The table lists the effective hole mass and effective electron mass of 14 crystals that contain selenium, calculated with PBEsol in VASP. The column for mean atomic mass followed from the composition alone and did not depend on the calculations. The calculations did not show that all of the crystals can be prepared. Some of them exist only on paper.

\begin{tabular}{lrrrr}
\hline
crystal & structure & mean atomic mass (u) & hole mass (mₑ) & electron mass (mₑ) \\
\hline
Pb5Te2SeS2 & I4mm & 143.4 & 0.3 & 0.66 \\
Cd4TeSe3 & P-43m & 101.8 & 0.1 & 0.04 \\
La4Cu2AgAuSe8 & P2 & 101.2 & 0.8 & 0.39 \\
SrWSe4 & I4\_1/a & 97.9 & 1.0 & 0.77 \\
Cd7Se6S & Imm2 & 92.3 & 0.2 & 0.06 \\
ZnCd3Se3S & Cm & 83.9 & 0.2 & 0.07 \\
YBiSeO2 & Cmcm & 81.8 & 0.6 & 0.54 \\
Zn3HgSe2S2 & Pmm2 & 77.3 & 0.2 & 0.08 \\
PtSn3Se2S6 & R-3m & 75.1 & 0.7 & 0.69 \\
YAlSe3 & R32 & 70.6 & 0.5 & 0.65 \\
RbNaLi2Se4 & P-3m1 & 54.8 & 0.9 & 0.53 \\
Li3SbSe3 & R-3 & 54.2 & 1.1 & 0.55 \\
Zn5SeS4 & R3m & 53.4 & 0.4 & 0.15 \\
Mg3Zn3SeS5 & P3m1 & 42.4 & 0.4 & 0.18 \\
\hline
\end{tabular}

Crystals with a larger effective hole mass mostly showed a larger effective electron mass as well. One deviation concerned La4Cu2AgAuSe8 and Pb5Te2SeS2. Although La4Cu2AgAuSe8 had the larger effective hole mass, with 0.8 mₑ against 0.3 mₑ, its effective electron mass (0.39 mₑ) was smaller than that of Pb5Te2SeS2 (0.66 mₑ). Averaged over the 3 crystals that contain cadmium, the effective electron mass was 0.06 mₑ. The remaining crystals averaged 0.47 mₑ.